Here 11 crystals that contain nitrogen appear with their volume per atom, Young's modulus and bulk modulus, each computed with PBE using VASP.

| crystal | volume per atom (Å³) | Young's modulus (GPa) | bulk modulus (GPa) |
|---|---|---|---|
| SiGe5N8 (F-43m) | 9.9 | 412 | 227.99 |
| TaWMoN3 (R3) | 10.5 | 472 | 351.82 |
| Sc3AlN4 (Pmmm) | 10.9 | 366 | 205.76 |
| GaAl3N4 (P-43m) | 10.9 | 288 | 188.13 |
| Sc4AlN5 (R-3m) | 10.9 | 353 | 205.80 |
| ZrTiN2 (P4/mmm) | 11.0 | 406 | 255.79 |
| Al2GaInN4 (Pm) | 12.2 | 234 | 166.33 |
| YScInN3 (P-3m1) | 13.1 | 265 | 169.62 |
| Ta6CN2 (P312) | 13.6 | 386 | 280.40 |
| AlIn2N3 (I-4m2) | 14.1 | 175 | 142.87 |
| InBiN2 (P4/mmm) | 15.3 | 182 | 132.44 |

AlIn2N3 shows the lowest Young's modulus, 175 GPa, and TaWMoN3 the highest, 472 GPa. The table shows a tendency for the Young's modulus to increase with the bulk modulus. Ta6CN2 breaks the pattern relative to SiGe5N8. Its bulk modulus is higher (280.40 GPa against 227.99 GPa), and still its Young's modulus is lower (386 GPa against 412 GPa). Averaged over the 4 crystals that contain indium, the Young's modulus is 214 GPa. The remaining crystals average 383 GPa.